Shown below are 6 films that contain niobium with their surface energy, work function and mean nearest-neighbour distance. All values were calculated with PBEsol using the unnamed code.

<table>
<tr><th>crystal</th><th>crystal structure</th><th>film</th><th>surface energy (J/m²)</th><th>work function (eV)</th><th>mean nearest-neighbour distance (Å)</th></tr>
<tr><td>TaNbAl6(010)</td><td>C2/m</td><td>3.8 Å</td><td>2.20</td><td>4.25</td><td>2.65</td></tr>
<tr><td>Nb4CN(010)</td><td>P2_1/m</td><td>7.8 Å</td><td>3.11</td><td>3.51</td><td>2.09</td></tr>
<tr><td>NbNiSi(110)</td><td>half-Heusler</td><td>4.0 Å</td><td>2.24</td><td>4.40</td><td>2.35</td></tr>
<tr><td>TiNbGe4(110)</td><td>F222</td><td>4.3 Å</td><td>1.50</td><td>4.41</td><td>2.59</td></tr>
<tr><td>Zr2NbC2N(10-10)</td><td>P-3m1</td><td>5.6 Å</td><td>3.56</td><td>3.80</td><td>2.10</td></tr>
<tr><td>HfTa2Nb2C5(010)</td><td>Imm2</td><td>6.7 Å</td><td>1.76</td><td>3.49</td><td>2.16</td></tr>
</table>

Of the crystals in the table, Zr2NbC2N(10-10) has the highest surface energy at 3.56 J/m², and TiNbGe4(110) has the lowest, at 1.50 J/m². Crystals with a larger mean nearest-neighbour distance tend to have a lower surface energy. TaNbAl6(010) and TiNbGe4(110) go against this tendency. The mean nearest-neighbour distance of TaNbAl6(010) is larger (2.65 Å against 2.59 Å), while its surface energy is higher: 2.20 J/m² against 1.50 J/m². Of the crystals listed, 3 contain carbon. Their mean surface energy is 2.81 J/m², while that of the others is 1.98 J/m².